## Maximum atomic spin moment and maximum gap near the Fermi level for a set of point defects in crystals that contain sodium

The following values of the maximum atomic spin moment and maximum gap near the Fermi level refer to 13 point defects in crystals that contain sodium and were obtained from r2SCAN calculations performed with the unnamed code. All structures used here were previously relaxed with PBE.

| crystal | crystal structure | defect | max. spin moment of an atom (μB) | max. gap near the Fermi level (eV) |
|---|---|---|---|---|
| Na4Li2MnCl8 | I4/mmm | close pair of Br dopants, cell of 30 atoms | 4.46 | 3.687 |
| NaMnO2 | P2/c | O interstitial, cell of 33 atoms | 3.21 | 1.882 |
| NaLiCr2O4 | P-1 | Pb-doped, cell of 32 atoms | 2.45 | 0.849 |
| Na2CoSnO4 | C2/m | Al-doped, cell of 32 atoms | 2.39 | 0.453 |
| Na2FeO4 | Cmcm | O vacancy (4-fold site), cell of 27 atoms | 1.54 | 0.762 |
| Na2LiRh3O6 | C2/m | F-doped, cell of 36 atoms | 0.48 | 0.660 |
| NaLiNbSbO6 | R3 | Mo-doped, cell of 40 atoms | 0.40 | 2.172 |
| NaLaSeO | R3m | As-doped, cell of 52 atoms | 0.40 | 1.821 |
| NaAlO2 | R-3m | Al vacancy, cell of 51 atoms | 0.38 | 4.872 |
| NaSb3F10 | P6_3 | Pb-doped, cell of 28 atoms | 0.13 | 3.745 |
| NaTi2BiO6 | C2/m | F-doped, cell of 30 atoms | 0.12 | 2.530 |
| RbNaH2O2 | Pm | P-doped, +1% biaxial strain in the (001) plane, cell of 36 atoms | 0.08 | 1.464 |
| Ba2NaCu2AgO4 | P-1 | Pb-doped, cell of 30 atoms | 0.07 | 0.830 |

The maximum gap near the Fermi level ranges from 0.453 eV for Al-doped Na2CoSnO4 to 4.872 eV for the Al vacancy in NaAlO2. The values of the maximum gap near the Fermi level and of the maximum atomic spin moment appear largely unrelated in the present selection. Na4Li2MnCl8 (close pair of Br dopants) and Pb-doped NaSb3F10 have nearly the same maximum gap near the Fermi level, 3.687 eV and 3.745 eV, yet differ clearly in maximum atomic spin moment, with 4.46 μB against 0.13 μB.